The following values of the densities of states near the Fermi level refer to 11 crystals that contain tungsten and were obtained from r2SCAN+rVV10 calculations performed with VASP 6.6.1. Relaxation of the crystal structures had been carried out beforehand with PBEsol. Unlike the other columns, the mean atomic mass is obtained from the formula alone and not from the calculations.

```
crystal   structure  DOS within 0.2 eV of the Fermi level (states/eV per atom)  mean atomic mass (u)
Pt2WTe6        C2/m                                                      0.609                 148.8
WN             C2/m                                                      0.183                  98.9
Ta2W3CN4         Cm                                                      0.340                  98.1
CoW2B2         Immm                                                      0.469                  89.6
Al5PtW2      P4/mmm                                                      0.513                  87.2
WP2            C2/m                                                      0.238                  81.9
Al5RhW2      P4/mmm                                                      0.595                  75.7
Al5RuW2      P4/mmm                                                      0.521                  75.5
HfWO4         I-4m2                                                      0.398                  71.1
WSiC2           R3m                                                      0.389                  59.0
WMoO5          Amm2                                                      0.283                  51.4
```

With 0.609 states/eV per atom, Pt2WTe6 shows the highest density of states near the Fermi level of the set, while WN, with 0.183 states/eV per atom, shows the lowest. Within this table, the mean atomic mass and the density of states near the Fermi level show no clear relation to each other. For the subset of 3 crystals that contain aluminium, the average density of states near the Fermi level amounts to 0.543 states/eV per atom, whereas the other crystals give an average of 0.364 states/eV per atom.